### Computed band gaps for crystals of three elements

For 12 crystals of three elements we calculated the band gaps with HSE06@PBE, using GPAW 26.7.0. The results are collected in the table below. Before these calculations, all structures had been relaxed with r2SCAN. Do not count the mean atomic mass among the computed results. It is fixed by the formula.

```
crystal,mean atomic mass (u),band gap (eV)
GeSnTe2 (R-3m),112,0.48
Ag3SnP7 (P2_1/m),60,1.12
Al4As3P (Amm2),45,1.96
Ag2CO3 (P6_3/mmc),46,2.32
Zr3Si3N8 (C2),34,2.84
Cs3P2Cl9 (P-3m1),56,2.96
KAgBr2 (P-3m1),77,3.57
CsPbF3 (cubic perovskite),79,3.78
K2SnCl6 (Fm-3m),46,3.78
Cs2SnCl6 (Fm-3m),66,4.04
YAsO4 (I4_1/amd),38,6.01
SrWO4 (I4_1/a),56,6.25
```

Comparing the mean atomic mass column with the band gap column, we find no clear pattern between the two. The band gap spans a range from 0.48 eV for GeSnTe2 up to 6.25 eV for SrWO4. Group the rows into the 3 crystals that contain oxygen and the rest. The first group has a mean band gap of 4.86 eV, the second a mean of 2.73 eV.